# Computed density of states near the Fermi level and work function for films with (11-20) faces

In the following table, 11 films with (11-20) faces are compared by their density of states near the Fermi level and work function, as calculated with PBE in VASP 6.6.1.

```
crystal	crystal structure	film	DOS within 0.2 eV of the Fermi level (states/eV per atom)	work function (eV)
TaSiC2(11-20)	P6_3mc	6.4 Å	0.25	3.96
GeSn3C2(11-20)	P3m1	5.7 Å	0.41	4.17
Ta2Nb3N5(11-20)	–	8 Å, Ta at the surface	0.45	4.16
HfTaN2(11-20)	P-6m2	9.1 Å	0.48	4.10
AlNiCu2(11-20)	P3m1	8.0 Å	0.57	4.29
IrRuSi4(11-20)	R-3m	8.0 Å	0.60	4.78
ZnSnBi2(11-20)	R3m	7.0 Å	0.61	4.42
HfTiSbP(11-20)	P6_3mc	3.7 Å	0.69	4.62
Al4CuRu(11-20)	R-3m	4.1 Å	0.77	4.33
Ru2N(11-20)	R-3m	5.5 Å	0.85	5.56
MnFeSe2(11-20)	P-3m1	3.8 Å	1.10	5.18
```

Values of the density of states near the Fermi level extend from 1.10 states/eV per atom in the case of MnFeSe2(11-20) to 0.25 states/eV per atom in the case of TaSiC2(11-20). A higher density of states near the Fermi level tends to go with a larger work function, although the relation is not strict. The tendency does not hold for Al4CuRu(11-20) and IrRuSi4(11-20): Al4CuRu(11-20) has the higher density of states near the Fermi level of the two, 0.77 states/eV per atom against 0.60 states/eV per atom, but its work function, 4.33 eV, is smaller than that of IrRuSi4(11-20), 4.78 eV. Separating the 3 crystals that contain tantalum from the rest gives mean density of states near the Fermi level values of 0.39 states/eV per atom and 0.70 states/eV per atom respectively.